### Crystals that contain niobium and their bulk modulus and c-axis phonon-limited resistivity at 300 K

The table below lists the bulk modulus and c-axis phonon-limited resistivity at 300 K of 10 crystals that contain niobium, all calculated with PBEsol in the unnamed code.

```
crystal,structure,bulk modulus (GPa),c-axis phonon-limited resistivity at 300 K (μΩ cm)
Nb3AlCu2,P4/mmm,171.75,73.42
HfNbN,P4/nmm,223.86,34.22
TiNbB,P3m1,145.53,75.96
TaNb2W5,I4/mmm,271.85,3.76
TiNbMo2N4,P3m1,340.00,100.87
Ta2NbN3,P-6,317.97,11.41
TaNb7,I4/mmm,186.17,20.14
ZrNb2VN4,P3m1,314.30,134.41
NbAl5,R-3c,111.78,12.42
HfNbC2,I4_1/amd,285.81,31.40
```

Knowing the bulk modulus of a crystal in this table tells us little about its c-axis phonon-limited resistivity at 300 K. If we separate out the 4 crystals that contain nitrogen, their mean bulk modulus is 299.03 GPa, against 195.48 GPa for the rest.